Calculated mean nearest-neighbour distance and density for a set of crystals that contain niobium

The table below collects the mean nearest-neighbour distance and density of 8 crystals that contain niobium, all of which were calculated at the PBE level with CP2K 2026.2.

```
crystal     structure  mean nearest-neighbour distance (Å)  density (g/cm³)
TaNbW            P3m1                                2.752             14.1
NbWGe4         P4/mmm                                2.742              9.7
NbMo3            Cmmm                                2.728              9.7
TaNb3P4          C2/m                                2.478              7.4
Hf2TiNbN4       I-4m2                                2.204             10.5
Ti2NbN3          Immm                                2.126              6.4
ZrHfNbGeO8       P222                                1.949              7.2
NbVN2            P3m1                                1.913              5.9
```

In most of these crystals a larger mean nearest-neighbour distance is matched by a higher density, although this holds as a tendency rather than a rule. One pair that goes against it is NbWGe4 and Hf2TiNbN4. Although NbWGe4 has the larger mean nearest-neighbour distance, 2.742 Å compared with 2.204 Å, its density of 9.7 g/cm³ is lower than the 10.5 g/cm³ of Hf2TiNbN4. Of the crystals in the table, TaNbW has the highest density, at 14.1 g/cm³, while NbVN2 has the lowest, at 5.9 g/cm³.